Calculated volume per atom and formation energy for crystals of space group P4/mmm that contain molybdenum

The values of volume per atom and formation energy shown here for 12 crystals of space group P4/mmm that contain molybdenum were obtained from calculations with PBE, run in SIESTA 5.4.2. The mean atomic mass is not a result of the calculations, but follows directly from the chemical formula.

```
crystal,mean atomic mass (u),volume per atom (Å³),formation energy (eV/atom)
K2TiMoO6,32,12.37,-2.36
KYMo2O6,42,12.45,-2.35
K2HfMoO6,45,13.42,-2.46
K2ZrMoO6,36,13.60,-2.44
CuMo,80,13.86,0.24
CoRuMo2,88,13.94,0.06
W2MoO9,51,14.08,-2.08
W3MoO12,52,14.08,-2.08
Al2RhMo,63,14.51,-0.49
TiRu2Mo,86,14.80,-0.28
PdRuMo2,100,15.58,0.23
MoSeO2,52,18.36,-1.32
```

There is a general tendency for a larger volume per atom to go with a higher mean atomic mass. A departure from this pattern is seen for MoSeO2 and CoRuMo2. Their volumes per atom are 18.36 Å³ and 13.94 Å³, so MoSeO2 has the larger volume per atom, but the mean atomic masses are 52 u and 88 u, so the mean atomic mass of MoSeO2 is lower. No consistent trend in volume per atom appears in the series K2TiMoO6 12.37 Å³, K2ZrMoO6 13.60 Å³, K2HfMoO6 13.42 Å³, although only one element changes, each time to the next member of its group.